## Results for crystals of space group P3m1 that contain sulfur: lattice parameter a and elastic constant C44

The table below lists the lattice parameter a and elastic constant C44 of 12 crystals of space group P3m1 that contain sulfur. I calculated all values with SevenNet-l3i5+D3(BJ) in SevenNet.

| crystal | a (Å) | C44 (GPa) |
|---|---|---|
| Mo4SeS7 | 3.1683 | 8 |
| GeSeS | 3.5209 | 11 |
| TiSnSe2S2 | 3.6065 | 8 |
| TiSnSe3S | 3.6490 | 10 |
| Zr2SeS3 | 3.6671 | 11 |
| Al4TeSeS2 | 3.7156 | 5 |
| Zr2Se3S | 3.7162 | 14 |
| SnSeS | 3.7460 | 9 |
| Al4Te2SeS | 3.8617 | 5 |
| Ga4Te2SeS | 3.9140 | 6 |
| In4Se3S | 4.0072 | 7 |
| MgHgS2 | 4.0988 | 13 |

I looked for a connection between the elastic constant C44 and the lattice parameter a but see none that is clear. The lattice parameter a ranges from 3.1683 Å for Mo4SeS7 up to 4.0988 Å for MgHgS2.